**Calculated elastic constant C11, elastic constant C44, elastic constant C33 and shear modulus for crystals that contain oxygen**

Here we collect 18 crystals that contain oxygen. For each, the elastic constant C11, elastic constant C44, elastic constant C33 and shear modulus were calculated with SevenNet-0, using SevenNet 0.13.0.

```
crystal              C11 (GPa)  C44 (GPa)  C33 (GPa)  shear modulus (GPa)
Rb2PbSeSO6 (R-3m)           54       6.54         33                 9.47
CaAlAsO (P6_3mc)            97      28.36         96                30.29
Cu5Pb2O6 (P-31m)           107      10.71        130                10.56
YTlAgAuO4 (P-6m2)          124       6.92        214                19.52
BaZrO2 (R3m)               135      25.68        114                21.70
AlIn3C2O2 (P3m1)           151      36.49        163                17.34
Zn4CdO5 (I-4m2)            182      48.05        141                30.75
ScGaAu2O4 (P-3m1)          187      17.54        371                37.07
TiFe2BiO6 (R3)             199      30.08        134                37.80
MnCoO3 (R-3)               206      39.56        208                47.39
SnPbB2O6 (R-3)             207      32.31        100                40.33
ZrHfPb2O6 (R3m)            219      38.37        176                51.17
BaNaTi2O6 (P4/mmm)         259      68.67        263                73.83
Sc2AlInO6 (P-6m2)          263      77.55        246                66.26
LaYGa2O6 (P4/mmm)          287      73.18        295                78.30
Ba2Nb3PbO9 (P4/mmm)        292      47.79        288                65.03
NbO2 (rutile)              295      59.55        282                68.38
ZnSiO3 (R-3)               388      18.18        259                52.77
```

ZnSiO3 has the highest elastic constant C11 of the table, 388 GPa. At the other end is Rb2PbSeSO6, with 54 GPa. There is a general tendency for the elastic constant C11 to be higher in crystals whose shear modulus is higher. An exception appears with BaNaTi2O6 and ZnSiO3. The elastic constant C11 of BaNaTi2O6 is lower (259 GPa, against 388 GPa for ZnSiO3), even though BaNaTi2O6 has the higher shear modulus (73.83 GPa, against 52.77 GPa).